I calculated the density, formation energy and mean nearest-neighbour distance of 17 crystals that contain nickel with r2SCAN in the unnamed code and list the results in the table below.

```json
[
  {"crystal": "BaNiO2", "structure": "Cmcm", "density (g/cm³)": 6.038, "formation energy (eV/atom)": -2.06, "mean nearest-neighbour distance (Å)": 2.0812},
  {"crystal": "Ti2NiRuSi2", "structure": "P2_1/m", "density (g/cm³)": 6.295, "formation energy (eV/atom)": -0.85, "mean nearest-neighbour distance (Å)": 2.4257},
  {"crystal": "HfTi2NiSi4", "structure": "Pm", "density (g/cm³)": 6.081, "formation energy (eV/atom)": -0.53, "mean nearest-neighbour distance (Å)": 2.4120},
  {"crystal": "La2Ni2Sn", "structure": "P4/mbm", "density (g/cm³)": 7.601, "formation energy (eV/atom)": -0.51, "mean nearest-neighbour distance (Å)": 2.7831},
  {"crystal": "Al2Ni5Pd", "structure": "I4/mmm", "density (g/cm³)": 8.105, "formation energy (eV/atom)": -0.42, "mean nearest-neighbour distance (Å)": 2.5307},
  {"crystal": "TiNi", "structure": "Pmma", "density (g/cm³)": 6.614, "formation energy (eV/atom)": -0.38, "mean nearest-neighbour distance (Å)": 2.5224},
  {"crystal": "Co2NiRuSi8", "structure": "Pmm2", "density (g/cm³)": 5.274, "formation energy (eV/atom)": -0.38, "mean nearest-neighbour distance (Å)": 2.3097},
  {"crystal": "Ni3RuSi8", "structure": "Pm-3m", "density (g/cm³)": 5.168, "formation energy (eV/atom)": -0.38, "mean nearest-neighbour distance (Å)": 2.3472},
  {"crystal": "CoNi3Si2Ge2", "structure": "Pm", "density (g/cm³)": 7.271, "formation energy (eV/atom)": -0.34, "mean nearest-neighbour distance (Å)": 2.2896},
  {"crystal": "Mn2NiPd", "structure": "P4/mmm", "density (g/cm³)": 8.450, "formation energy (eV/atom)": -0.34, "mean nearest-neighbour distance (Å)": 2.5889},
  {"crystal": "NbNi3", "structure": "P6_3/mmc", "density (g/cm³)": 9.282, "formation energy (eV/atom)": -0.27, "mean nearest-neighbour distance (Å)": 2.4980},
  {"crystal": "CoNiGe2", "structure": "Pmc2_1", "density (g/cm³)": 8.341, "formation energy (eV/atom)": -0.19, "mean nearest-neighbour distance (Å)": 2.3184},
  {"crystal": "Ni2AuPdSn2", "structure": "P4/nmm", "density (g/cm³)": 10.954, "formation energy (eV/atom)": -0.15, "mean nearest-neighbour distance (Å)": 2.6586},
  {"crystal": "Ni2AuSn", "structure": "P4/mmm", "density (g/cm³)": 12.439, "formation energy (eV/atom)": -0.04, "mean nearest-neighbour distance (Å)": 2.6776},
  {"crystal": "Ni2Cu7", "structure": "P-31m", "density (g/cm³)": 9.301, "formation energy (eV/atom)": 0.02, "mean nearest-neighbour distance (Å)": 2.4987},
  {"crystal": "NiRuSi", "structure": "half-Heusler", "density (g/cm³)": 7.621, "formation energy (eV/atom)": 0.04, "mean nearest-neighbour distance (Å)": 2.3689},
  {"crystal": "Ni2AgIr3", "structure": "P3m1", "density (g/cm³)": 16.145, "formation energy (eV/atom)": 0.18, "mean nearest-neighbour distance (Å)": 2.5744}
]
```

Ni2AgIr3 shows the highest density in the table, 16.145 g/cm³, while Ni3RuSi8 shows the lowest, 5.168 g/cm³. A higher density mostly goes along with a higher formation energy in this set.

An exception: Ti2NiRuSi2 has a higher density than Ni3RuSi8 (6.295 g/cm³ against 5.168 g/cm³), yet its formation energy of -0.85 eV/atom is lower than the -0.38 eV/atom of Ni3RuSi8. NbNi3 is a further exception: its density is higher than that of NiRuSi (9.282 g/cm³ against 7.621 g/cm³), yet its formation energy is lower than that of NiRuSi (-0.27 eV/atom against 0.04 eV/atom). Averaged over the 6 crystals that contain silicon, the density is 6.285 g/cm³. The remaining crystals average 9.388 g/cm³.

I stress that calculations of this kind cannot tell whether every crystal here can be synthesised. Some are known only on paper.